Notes on volume per atom and density in crystals that contain barium

Calculated volume per atom and density for 16 crystals that contain barium (SevenNet-l3i5, SevenNet 0.13.0). Mean atomic mass comes straight from the formula, not from the calculations.

```
crystal,structure,mean atomic mass (u),volume per atom (Å³),density (g/cm³)
BaTe,rock salt,132.47,43.9,5.009
BaCa2AsP,P4mm,64.68,37.2,2.885
BaAu5,P6/mmm,187.03,23.6,13.157
BaNiCuAs2,I-4m2,81.88,20.6,6.604
BaFe2As2,I4/mmm,79.77,20.1,6.600
Ba2LaNbO6,P4/mmm,60.25,17.0,5.878
BaSr2Pb3O9,P4/mmm,71.88,16.1,7.433
Ba2CdWO6,Fm-3m,66.69,15.3,7.217
BaSrZrHfO6,P4mm,59.07,14.8,6.625
BaSrZrHfO6,Pmmm,59.07,14.8,6.625
Ba2SrSn3O9,P4/mmm,57.49,14.4,6.620
Ba2TiSnO6,P4mm,53.72,14.1,6.346
BaSrNb2O6,P4/mmm,50.68,14.0,6.001
Ba2TiMoO6,P4/mmm,51.45,13.8,6.202
BaTi2PbO6,R3m,53.63,13.2,6.726
BaTi2SnO6,Fm-3m,44.78,12.7,5.841
```

Most crystals with a larger volume per atom have a higher mean atomic mass too, but the trend is not strict. The trend fails for BaCa2AsP and BaFe2As2. Although the volume per atom of BaCa2AsP is larger (37.2 Å³, against 20.1 Å³), its mean atomic mass is lower, at 64.68 u against 79.77 u. Bear in mind that some of these crystals exist only on paper. Calculations like these do not show whether they can be made.